# Table of mean nearest-neighbour distance and density, crystals that contain indium

The table lists 15 crystals that contain indium with their mean nearest-neighbour distance and density, calculated with r2SCAN+rVV10 in VASP.

\begin{tabular}{lrr}
\hline
crystal & mean nearest-neighbour distance (Å) & density (g/cm³) \\
\hline
AlGaIn2Sb4 (P-42m) & 2.709 & 5.3 \\
Sc2GaInN4 (Cmmm) & 2.198 & 6.1 \\
YSc2InN4 (I4/mmm) & 2.310 & 5.8 \\
Al2Ga2In4Se5S3 (Pm) & 2.452 & 4.6 \\
InCu2Pd2SnBi2 (P3m1) & 2.678 & 10.1 \\
Ga4In4Se5S3 (Pm) & 2.470 & 4.9 \\
InAlSb2 (P3m1) & 2.711 & 5.0 \\
InB2N3 (C2/m) & 1.552 & 4.8 \\
GaInSe2 (P-3m1) & 2.557 & 5.3 \\
ScInAsCl (R3m) & 2.622 & 3.9 \\
In6Se7 (P2\_1/m) & 2.722 & 6.1 \\
Sc2InN3 (I4/mmm) & 2.233 & 5.8 \\
InNiAu2 (P4/mmm) & 2.843 & 14.5 \\
In2TeSe (R3m) & 2.744 & 5.6 \\
InN (zinc blende) & 2.161 & 6.9 \\
\hline
\end{tabular}

Mean nearest-neighbour distance: maximum for InNiAu2 (2.843 Å), minimum for InB2N3 (1.552 Å). In this set, the density and the mean nearest-neighbour distance appear unrelated. These results do not establish that every crystal listed can be made. Some have been described only on paper.